We calculated the maximum atomic spin moment, outward shift of the neighbours and defect formation energy of 10 point defects in crystals that contain nickel with PBEsol, using VASP 6.6.1. The results are shown in the table below.

| crystal | crystal structure | defect | max. spin moment of an atom (μB) | mean outward shift of neighbours (Å) | defect formation energy (eV) |
|---|---|---|---|---|---|
| Al4CoNiRh2 | P4/mmm | Al-on-Co antisite, cell of 32 atoms | 0.328 | 0.11 | 1.5 |
| FeNi | P4/mmm | Fe vacancy, −4.5% biaxial strain in the (001) plane, cell of 31 atoms | 2.592 | −0.04 | 1.6 |
| ZnNi3O4 | R-3m | O vacancy (next to 4 Ni and 2 Zn), cell of 31 atoms | 1.283 | −0.13 | 2.9 |
| Sr2NiMoO6 | I4/m | Sr vacancy, cell of 39 atoms | 1.173 | 0.05 | 6.8 |
| Ni2Pd | P-3m1 | Pd-on-Ni antisite, cell of 27 atoms | 0.753 | 0.04 | −0.3 |
| Ni3Si | Cu3Au type | Si vacancy, cell of 31 atoms | 0.133 | 0.00 | 4.1 |
| CdNi3O4 | Pm-3m | Ni-on-Cd antisite, cell of 32 atoms | 1.475 | −0.25 | −1.3 |
| CoNi3Pd4 | R-3m | Pd-on-Co antisite, cell of 32 atoms | 1.965 | 0.05 | −0.4 |
| MnNi2Si | Heusler | Si-on-Ni antisite, cell of 32 atoms | 3.154 | 0.05 | 1.3 |
| MgTi2NiO6 | R3 | Ti-on-Ni antisite, cell of 40 atoms | 1.241 | −0.07 | −4.7 |

Sorting the crystals by outward shift of the neighbours does not bring any order into the defect formation energy. In this table, the two properties are not clearly related. It helps to compare groups. Among the 4 crystals that contain oxygen, the outward shift of the neighbours averages −0.10 Å, whereas the remaining crystals average 0.04 Å.